**Films that contain titanium compared by mean nearest-neighbour distance and surface energy**

The table lists the mean nearest-neighbour distance and surface energy of 14 films that contain titanium, all calculated with PET-OMAD-S in UPET.

\begin{tabular}{lrrrr}
\hline
crystal & crystal structure & film & mean nearest-neighbour distance (Å) & surface energy (J/m²) \\
\hline
TiNbCN(11-20) & R3m & 6.2 Å & 2.033 & 3.155 \\
TiW7(010) & Cmmm & 4.5 Å & 2.598 & 3.143 \\
ZrTi3N4(010) & C2/m & 4.6 Å & 2.043 & 3.022 \\
Zr2HfTi3N6(100) & C2/m & 14.0 Å & 2.111 & 2.703 \\
HfTiN(010) & Cmmm & 7.5 Å & 2.108 & 2.429 \\
TiSiGe(100) & Fdd2 & 6.1 Å & 2.512 & 2.000 \\
TiVSi3Ge(100) & C2 & 8.3 Å & 2.483 & 1.918 \\
ZrTiSi2Ge2(100) & C2 & 8.8 Å & 2.559 & 1.599 \\
Ti2TaBi(110) & P4/mmm & 9.8 Å & 2.755 & 1.288 \\
TiSi(010) & Cmmm & 10.3 Å & 2.622 & 1.268 \\
TiTa2N3(001) & I4/mmm & 6.5 Å & 2.088 & 1.009 \\
LaTiAl4(11-20) & P6/mmm & 8.9 Å & 2.717 & 0.977 \\
TiGeO4(100) & Cmmm & 9.7 Å & 1.857 & 0.761 \\
LiLaTiO4(100) & P4/nmm & 9.4 Å & 2.005 & 0.696 \\
\hline
\end{tabular}

Knowing the mean nearest-neighbour distance here tells you little about the surface energy. The mean nearest-neighbour distance spans from TiGeO4(100), at 1.857 Å, to Ti2TaBi(110), at 2.755 Å.